**Maximum atomic spin moment and gap between filled and empty levels for point defects in crystals that contain oxygen: calculated values**

The table below lists maximum atomic spin moment and gap between filled and empty levels for 12 point defects in crystals that contain oxygen, all calculated with r2SCAN in VASP.

| crystal | crystal structure | defect | max. spin moment of an atom (μB) | gap between filled and empty levels (eV) |
|---|---|---|---|---|
| SnSiO4 | Cmmm | 3.12% N | 0.63 | 2.24 |
| BeO | wurtzite | middle pair of P dopants, cell of 32 atoms | 0.35 | 1.17 |
| Ga2O3 | C2/m | 8.33% Ni | 0.87 | 0.64 |
| Sc2O3 | C2/m | Ti-doped, cell of 45 atoms | 0.77 | 0.53 |
| Cr2CoO4 | spinel | Ni-doped, cell of 28 atoms | 2.93 | 0.00 |
| ZrHfO4 | I-4m2 | 20% Y | 0.13 | 0.00 |
| BaNi2As2O8 | R-3 | Al-doped, cell of 52 atoms | 1.61 | 0.00 |
| CuScO2 | P6_3/mmc | far pair of P dopants, cell of 32 atoms | 0.28 | 0.00 |
| WO3 | ReO3 type | W vacancy, cell of 31 atoms | 0.79 | 0.00 |
| SrTiO3 | I4/mcm | Ir-doped, cell of 40 atoms | 0.61 | 0.00 |
| Cd2SiGeO6 | R3 | Bi-doped, cell of 40 atoms | 0.15 | 0.00 |
| Li2NbBiO6 | R3 | Hf-doped, cell of 40 atoms | 0.14 | 0.00 |

For these crystals, the maximum atomic spin moment does not follow the gap between filled and empty levels in any consistent way.